## Crystals that contain tellurium: density, formation energy and mean nearest-neighbour distance

The table below lists the density, formation energy and mean nearest-neighbour distance of 9 crystals that contain tellurium, all calculated with MACE-MPA-0 in MACE.

```
crystal             density (g/cm³)  formation energy (eV/atom)  mean nearest-neighbour distance (Å)
InCuTe2 (R3m)                  5.78                      -0.264                               2.6715
Ag2Te (I4/mmm)                 7.49                      -0.054                               2.9221
TiTeO4 (Cmmm)                  5.28                      -2.064                               2.0324
Sc8Te3SO8 (P4/mmm)             4.75                      -2.889                               2.3125
Zn5TeSe4 (I-4m2)               5.13                      -0.665                               2.5166
Cr4AlCuTe8 (F-43m)             5.91                      -0.263                               2.6720
PdTeSe (P2_13)                 7.68                      -0.325                               2.6765
Ge4Bi3SbTe10 (Pm)              6.40                      -0.134                               2.8697
CuPbTe2 (P4/mmm)               7.54                       0.030                               3.0703
```

Of all the crystals in the table, CuPbTe2 has the highest formation energy, 0.030 eV/atom, and Sc8Te3SO8 the lowest, -2.889 eV/atom. As a rule of thumb, a higher formation energy goes with a larger mean nearest-neighbour distance in this table, with some exceptions. One exception: InCuTe2 has a higher formation energy than PdTeSe (-0.264 eV/atom against -0.325 eV/atom), while its mean nearest-neighbour distance is smaller (2.6715 Å against 2.6765 Å).